This entry collects calculated values of the lattice parameter a and electronic permittivity for 9 crystals of space group Fm-3m that contain oxygen. All calculations were carried out in Quantum ESPRESSO 7.5 at the PBEsol level.

```
crystal    a (Å)  electronic relative permittivity
Ba2CdWO6   8.338                             4.882
BaTi2PbO6  7.900                             7.664
Sr2TaGaO6  7.880                             4.521
Ba2ZrSnO6  8.307                             4.666
Ba2YNbO6   8.416                             4.880
Ba2ZrHfO6  8.346                             4.799
Ba2ZnWO6   8.100                             4.999
Ba2TiSnO6  8.104                             5.331
Ba2HfTiO6  8.133                             5.498
```

Comparing the lattice parameter a with the electronic permittivity across the table reveals no evident trend. The lattice parameter a hardly distinguishes BaTi2PbO6 (7.900 Å) from Sr2TaGaO6 (7.880 Å), whereas the electronic permittivity does, being 7.664 for the former and 4.521 for the latter.